### Table of computed shear modulus, mean nearest-neighbour distance, band gap and bulk modulus for crystals that contain gallium

The table below lists the shear modulus, mean nearest-neighbour distance, band gap and bulk modulus of 9 crystals that contain gallium. All values were calculated with AM05 in VASP 6.6.1.

| crystal | structure | shear modulus (GPa) | mean nearest-neighbour distance (Å) | band gap (eV) | bulk modulus (GPa) |
|---|---|---|---|---|---|
| GaSb | zinc blende | 30.8 | 2.653 | 0.0 | 49 |
| GaInCu2O4 | P-3m1 | 43.7 | 1.901 | 0.5 | 142 |
| GaP | wurtzite | 53.2 | 2.353 | 1.3 | 83 |
| ScGa3 | Cu3Au type | 47.0 | 2.862 | 0.0 | 83 |
| GaIr3 | Cu3Au type | 100.0 | 2.707 | 0.0 | 310 |
| ScGaCu2O4 | P-3m1 | 50.2 | 1.885 | 1.1 | 150 |
| GaN | wurtzite | 109.3 | 1.944 | 2.0 | 186 |
| GaN | P6_3/mmc | 89.4 | 1.903 | 1.5 | 160 |
| GaN | zinc blende | 108.0 | 1.946 | 1.8 | 186 |

Of all the entries, GaIr3 shows the highest bulk modulus (310 GPa), while GaSb shows the lowest bulk modulus (49 GPa). In general, the shear modulus tends to be higher where the bulk modulus is higher. One deviation concerns GaInCu2O4 and GaP. The bulk modulus is higher for GaInCu2O4, at 142 GPa against 83 GPa, but the shear modulus of GaInCu2O4, 43.7 GPa, is lower than that of GaP, 53.2 GPa.